Below are Young's modulus and transverse speed of sound of 10 crystals that contain scandium. We calculated them with SevenNet 0.13.0 at the SevenNet-l3i5+D3(BJ) level.

\begin{tabular}{lrrr}
\hline
crystal & structure & Young's modulus (GPa) & transverse speed of sound (km/s) \\
\hline
LiScSe2 & I4\_1/amd & 89 & 2.82 \\
ScInO3 & R-3 & 176 & 3.46 \\
YScO3 & Pnma & 198 & 3.94 \\
Sc2AlInO6 & P-6m2 & 173 & 3.75 \\
LuScAl2O6 & P-3m1 & 243 & 4.07 \\
ScAlGa2S6 & R3 & 76 & 2.77 \\
ScAl5N6 & R3 & 238 & 5.27 \\
ScAl3O6 & R3 & 297 & 5.42 \\
ScInN2 & Imma & 245 & 3.84 \\
Sc2TaNbGe4O16 & C2 & 196 & 3.44 \\
\hline
\end{tabular}

Crystals with a higher Young's modulus mostly have a higher transverse speed of sound as well. ScInN2 breaks the pattern when set beside ScAl5N6. Its Young's modulus is higher (245 GPa against 238 GPa). Its transverse speed of sound, however, is lower (3.84 km/s against 5.27 km/s). The Young's modulus ranges from 76 GPa for ScAlGa2S6 to 297 GPa for ScAl3O6.